**Formation energy and maximum zone-centre phonon frequency without LO shift across crystals that contain bismuth**

The table collects PBEsol results from VASP for the formation energy and maximum zone-centre phonon frequency without LO shift of 6 crystals that contain bismuth. Only the mean atomic mass derives from the formula itself, not from the calculations.

| crystal | structure | formation energy (eV/atom) | max. phonon at Γ, no LO shift (cm⁻¹) | mean atomic mass (u) |
|---|---|---|---|---|
| AlBiO3 | cubic perovskite | −2.15 | 704.68 | 56.79 |
| Ga2BiN3 | Imm2 | −0.05 | 657.47 | 65.07 |
| Rb2NaBiF6 | P4/mmm | −2.59 | 430.96 | 51.69 |
| BiSbTe2S | Pm | −0.18 | 228.07 | 123.60 |
| Ga2In2Bi3As | Pmm2 | 0.02 | 200.64 | 133.87 |
| LaBi3 | Cu3Au type | −0.62 | 102.97 | 191.46 |

In most cases, the crystal with the higher maximum zone-centre phonon frequency without LO shift has the lower mean atomic mass. AlBiO3 departs from this trend: its maximum zone-centre phonon frequency without LO shift is higher than that of Rb2NaBiF6 (704.68 cm⁻¹ against 430.96 cm⁻¹), yet its mean atomic mass is higher (56.79 u against 51.69 u). Of all crystals listed, AlBiO3 shows the highest maximum zone-centre phonon frequency without LO shift, at 704.68 cm⁻¹, while LaBi3 shows the lowest, at 102.97 cm⁻¹.